Listed below are 8 crystals that contain lead together with their formation energy and mean nearest-neighbour distance. These values were obtained from calculations with PBE+D3(BJ) performed in CP2K 2026.2. Values of the mean atomic mass were taken from the chemical formula and did not come from the calculations.

\begin{tabular}{lrrrr}
\hline
crystal & structure & formation energy (eV/atom) & mean atomic mass (u) & mean nearest-neighbour distance (Å) \\
\hline
GePbO4 & I4\_1md & -1.0991 & 57 & 1.9440 \\
GePb4C3 & P-4m2 & 1.3109 & 117 & 2.3932 \\
GePb4C3 & Amm2 & 1.3003 & 117 & 2.3937 \\
GePbP2 & R3m & 0.1603 & 85 & 2.4218 \\
AgAuPb8 & C222 & 0.0374 & 196 & 2.9682 \\
Ba3PbO & Pm-3m & -1.4513 & 127 & 2.9943 \\
InPb2 & I4/mmm & 0.0200 & 176 & 3.3940 \\
BaSrPb6 & Fm-3m & -0.4011 & 184 & 3.5816 \\
\hline
\end{tabular}

The mean nearest-neighbour distance ranged from 1.9440 Å for GePbO4 to 3.5816 Å for BaSrPb6. The mean atomic mass and the mean nearest-neighbour distance tended to rise together: where the mean atomic mass was higher, the mean nearest-neighbour distance was usually larger as well. This did not hold for AgAuPb8 and InPb2. The mean atomic mass of AgAuPb8, 196 u, exceeded that of InPb2, 176 u, but the mean nearest-neighbour distance of AgAuPb8 was smaller, at 2.9682 Å against 3.3940 Å.